# Computed maximum shift of a host atom, defect formation energy and maximum gap near the Fermi level for a set of nitrogen vacancies

Calculations with PBEsol in GPAW 26.7.0 gave the maximum shift of a host atom, defect formation energy and maximum gap near the Fermi level of the 10 nitrogen vacancies shown below.

```
crystal    crystal structure                                                     defect  max. shift of a host atom (Å)  defect formation energy (eV)  max. gap near the Fermi level (eV)
Al5InN6                   R3                  N vacancy (site 4 of 4), cell of 23 atoms                           0.04                           5.8                               2.282
MgGeN2                  R-3m                                N vacancy, cell of 27 atoms                           0.05                           3.6                               1.446
SiGe5N8                   Pm                  N vacancy (site 1 of 8), cell of 27 atoms                           0.20                           3.5                               1.655
ScAl2InN4               P2/m  N vacancy (next to 3 Al, 1 In and 2 Sc), cell of 31 atoms                           0.29                           3.5                               1.371
Zr3Si3N8                  R3                 N vacancy (next to 1 Si), cell of 27 atoms                           0.52                           3.2                               1.407
Cu3N               ReO3 type                                N vacancy, cell of 31 atoms                           0.11                           2.3                               0.327
ScAlIn2N4               Cmmm  N vacancy (next to 1 Al, 4 In and 1 Sc), cell of 31 atoms                           0.21                           2.3                               0.858
B2PN                     R3m                                N vacancy, cell of 27 atoms                           1.68                           2.1                               0.539
ZnSiN2                   R3m                 N vacancy (next to 1 Si), cell of 27 atoms                           0.28                           1.9                               1.133
InN              zinc blende                                N vacancy, cell of 31 atoms                           0.05                           1.4                               0.938
```

The N vacancy in Al5InN6 shows the highest defect formation energy of the set, 5.8 eV, and the N vacancy in InN the lowest, 1.4 eV. Crystals with a higher defect formation energy tend to have a larger maximum gap near the Fermi level as well. The N vacancy in Cu3N and the N vacancy in InN depart from this. The N vacancy in Cu3N has the higher defect formation energy (2.3 eV against 1.4 eV), yet its maximum gap near the Fermi level is smaller (0.327 eV against 0.938 eV). A further exception is the N vacancy in ScAlIn2N4, which has a higher defect formation energy than the N vacancy in ZnSiN2 (2.3 eV against 1.9 eV), yet its maximum gap near the Fermi level is smaller: 0.858 eV against 1.133 eV. Crystals that contain aluminium, 3 in number, show a mean defect formation energy of 3.9 eV, while the others show 2.6 eV. The defects carry no charge. Atoms removed or added are exchanged with the pure elements.